**Calculated change in volume per atom and distance to the site's neighbours for point defects in crystals that contain nitrogen**

The table below lists change in volume per atom and distance to the site's neighbours for 11 point defects in crystals that contain nitrogen. All values are calculated, using PBEsol in VASP.

| crystal | crystal structure | defect | change in volume (%) | mean distance to neighbours (Å) |
|---|---|---|---|---|
| Nb3CN2 | I4/mmm | 3.7% Ta | 0.05 | 2.174 |
| MgSiN2 | I-42d | 12.5% Al | 1.49 | 1.873 |
| BN | Cmc2_1 | Si-doped, +1% biaxial strain in the (11-20) plane, cell of 32 atoms | 2.82 | 1.839 |
| AlGa2PN2 | Cm | 12.5% Hg | 2.03 | 2.300 |
| Hf2NbCN2 | Pmm2 | 25% O | 0.61 | 2.315 |
| Al5GaN6 | P3m1 | 16.7% C | 2.42 | 1.992 |
| Ba3AsN | Pm-3m | 12.5% Te | 0.28 | 3.877 |
| Ge3N4 | P6_3/m | 16.7% Al | 0.78 | 1.850 |
| Si3N4 | Fd-3m | 4.17% Fe | 0.31 | 1.930 |
| Ga3InN4 | P3m1 | 16.7% Sn | 5.00 | 2.160 |
| Mo2AlN | P6_3/mmc | 25% P | 4.07 | 2.482 |

Distance to the site's neighbours and change in volume per atom don't seem related here. Neither one tells you much about the other.